## Table of minimum optical phonon frequency and birefringence for crystals of space group R-3c

We look at 9 crystals of space group R-3c. The table gives their minimum optical phonon frequency and birefringence. The values were calculated in VASP with PBE.

```
crystal    min. optical phonon at Γ (cm⁻¹)  birefringence, extraordinary less ordinary index
LuBO3                               102.86                                            -0.092
GaF3                                119.25                                             0.009
CaSiO3                               56.03                                            -0.007
Sr3CaPtO6                           104.69                                             0.077
CaCO3                               111.08                                            -0.188
Ga2O3                               143.46                                            -0.027
ZnCO3                               138.96                                            -0.255
LiNO3                               114.65                                            -0.276
YAlO3                                25.06                                            -0.047
```

Of all the crystals, Ga2O3 has the highest minimum optical phonon frequency. It is 143.46 cm⁻¹. At the other end stands YAlO3, with 25.06 cm⁻¹. In this table, knowing the birefringence does not tell us much about the minimum optical phonon frequency.